# Films with (110) faces compared by electron affinity and band gap

The following table gives calculated values of electron affinity and band gap for 10 films with (110) faces. All values were obtained with r2SCAN in the unnamed code.

```
crystal,crystal structure,film,electron affinity (eV),band gap (eV)
TlBi(110),zinc blende,4.8 Å,3.90,0.49
Sn(110),diamond,"9.5 Å, H-capped",3.87,0.78
InP(110),zinc blende,8.4 Å,3.84,1.62
BN(110),zinc blende,15.3 Å,3.79,3.11
BeSe(110),zinc blende,9.2 Å,3.53,2.73
Ge(110),diamond,"6.1 Å, H-capped",3.18,1.51
CaMgGe(110),half-Heusler,14.4 Å,2.80,0.92
CuI(110),zinc blende,8.4 Å,2.69,2.13
YPO4(110),I4_1/amd,12.2 Å,2.16,5.51
KCl(110),rock salt,20.3 Å,0.89,5.18
```

As a rule, though with some exceptions, the crystals with a larger band gap are those with a smaller electron affinity. One departure concerns BN(110) and CaMgGe(110). With a band gap of 3.11 eV, BN(110) exceeds CaMgGe(110) (0.92 eV), while its electron affinity, at 3.79 eV, is larger than that of CaMgGe(110), at 2.80 eV. The band gap ranges from 0.49 eV for TlBi(110) to 5.51 eV for YPO4(110).